## Crystals that contain cadmium: band gap and effective electron mass

This table contains band gap and effective electron mass of 8 crystals that contain cadmium. The values come from PBE+D3 calculations run in GPAW. Relaxation of the structures had been done separately with r2SCAN. The mean atomic mass is not a calculated result. It follows from the chemical formula.

```
crystal            band gap (eV)  mean atomic mass (u)  electron mass (mₑ)
Cd4TeSe2S (P-42m)          0.500                    96                0.06
ZnCd3TeSe2S (Cm)           0.595                    90                0.07
Zn2Cd2TeSe2S (P2)          0.634                    84                0.08
Zn3CdTeSe2S (Cm)           0.856                    78                0.10
Zn2CdHgS4 (P3m1)           0.711                    72                0.11
ZnCd5S6 (Cm)               1.196                    68                0.13
CaMg2CdSe4 (Cm)            1.911                    65                0.19
Cd5PbS6 (Cm)               1.094                    80                0.31
```

Where the band gap is larger, the effective electron mass is usually larger too. The tendency does not hold for Zn3CdTeSe2S compared with Zn2CdHgS4. With band gap values of 0.856 eV and 0.711 eV, their effective electron masses are 0.10 mₑ and 0.11 mₑ, so the effective electron mass of Zn3CdTeSe2S is smaller. Averaged over the 4 entries that contain tellurium, the effective electron mass is 0.08 mₑ, compared with 0.18 mₑ for the rest.